This data set lists the maximum zone-centre phonon frequency without LO shift, elastic constant C33 and longitudinal speed of sound of 7 crystals that contain platinum, all calculated with PET-OMat-S in UPET.

<table>
<tr><th>crystal</th><th>max. phonon at Γ, no LO shift (cm⁻¹)</th><th>C33 (GPa)</th><th>longitudinal speed of sound (km/s)</th></tr>
<tr><td>AlNi6Pt (P4/mmm)</td><td>322</td><td>259.10</td><td>5.471</td></tr>
<tr><td>TaPt2Mo5 (P-4m2)</td><td>268</td><td>390.85</td><td>4.993</td></tr>
<tr><td>PdPtSi4 (R-3m)</td><td>323</td><td>171.62</td><td>4.924</td></tr>
<tr><td>Cu4Pt (R-3m)</td><td>246</td><td>252.88</td><td>4.563</td></tr>
<tr><td>PdPtSi (half-Heusler)</td><td>309</td><td>208.52</td><td>4.345</td></tr>
<tr><td>Mg2Pt (P6_222)</td><td>296</td><td>136.87</td><td>4.127</td></tr>
<tr><td>CuAu2Pt3Sn6 (P-3m1)</td><td>222</td><td>163.35</td><td>3.268</td></tr>
</table>

The elastic constant C33 and the longitudinal speed of sound tend to go together in this table: a higher elastic constant C33 usually comes with a higher longitudinal speed of sound. TaPt2Mo5 and AlNi6Pt go against this tendency. The elastic constant C33 of TaPt2Mo5 (390.85 GPa) is higher than that of AlNi6Pt (259.10 GPa), yet its longitudinal speed of sound (4.993 km/s) is lower than the longitudinal speed of sound of AlNi6Pt (5.471 km/s). Of all crystals in the table, AlNi6Pt has the highest longitudinal speed of sound (5.471 km/s) and CuAu2Pt3Sn6 the lowest (3.268 km/s).